### Table of effective electron mass and minimum direct gap for crystals of space group Pmm2

Using GPAW with PBEsol, we calculated the effective electron mass and minimum direct gap of 7 crystals of space group Pmm2. The table summarises these values. The mean atomic mass is simply worked out from the formula, so it is not a result of the calculations.

| crystal | electron mass (mₑ) | minimum direct gap (eV) | mean atomic mass (u) |
|---|---|---|---|
| Zn3HgTe2Se2 | 0.043 | 0.3 | 101.23 |
| Al3GaSbAs3 | 0.113 | 0.8 | 62.15 |
| Zn4TeSeS2 | 0.119 | 1.2 | 66.53 |
| SrCdAsI | 0.202 | 1.3 | 100.46 |
| ZnCdSnO3 | 0.393 | 0.7 | 57.42 |
| BaSrHfTiO6 | 0.630 | 2.6 | 54.73 |
| KLaHfTiO6 | 1.040 | 2.5 | 50.04 |

There is a general tendency for the minimum direct gap to be larger in crystals whose effective electron mass is larger. An exception appears with ZnCdSnO3 and Zn4TeSeS2. The minimum direct gap of ZnCdSnO3 is smaller (0.7 eV, against 1.2 eV for Zn4TeSeS2), even though ZnCdSnO3 has the larger effective electron mass (0.393 mₑ, against 0.119 mₑ). The minimum direct gap ranges from 0.3 eV for Zn3HgTe2Se2 up to 2.6 eV for BaSrHfTiO6.